## Table of formation energy, volume per atom and maximum atomic spin moment for crystals of three elements

Calculations with PBE in VASP gave the formation energy, volume per atom and maximum atomic spin moment of 9 crystals of three elements. The table shows the results. The column for mean atomic mass does not come from the calculations. It is taken from the formula.

\begin{tabular}{lrrrrr}
\hline
crystal & structure & formation energy (eV/atom) & volume per atom (Å³) & max. spin moment of an atom (μB) & mean atomic mass (u) \\
\hline
CaCoP & I4\_1md & -0.75 & 17.4 & 0.41 & 43.33 \\
Cd2Co21B6 & Fm-3m & -0.09 & 10.2 & 1.75 & 52.66 \\
NbVNi & Amm2 & -0.18 & 14.1 & 0.00 & 67.51 \\
BaNi9As5 & P6\_3/mmc & -0.46 & 14.9 & 0.00 & 69.35 \\
Zr5Co3B & P6\_3/mcm & -0.26 & 16.6 & 0.00 & 71.53 \\
Fe3Cu7Sn3 & P6\_3 & 0.13 & 14.4 & 2.45 & 74.50 \\
Y12InNi6 & Im-3 & -0.37 & 24.2 & 0.00 & 80.73 \\
Cs2Fe5Sb4 & Cmcm & 0.11 & 24.4 & 2.70 & 93.83 \\
Co2RhIr & Pmm2 & 0.03 & 12.7 & 1.52 & 103.25 \\
\hline
\end{tabular}

There is a trend between the formation energy and the maximum atomic spin moment. Crystals with a higher formation energy mostly show a larger maximum atomic spin moment. NbVNi and CaCoP break the pattern. The formation energy is −0.18 eV/atom for NbVNi and −0.75 eV/atom for CaCoP. The maximum atomic spin moment is 0.00 μB for NbVNi and 0.41 μB for CaCoP, so that of NbVNi is smaller. We can split the table in two. The 3 crystals that contain nickel average 0.00 μB in maximum atomic spin moment. The others average 1.47 μB.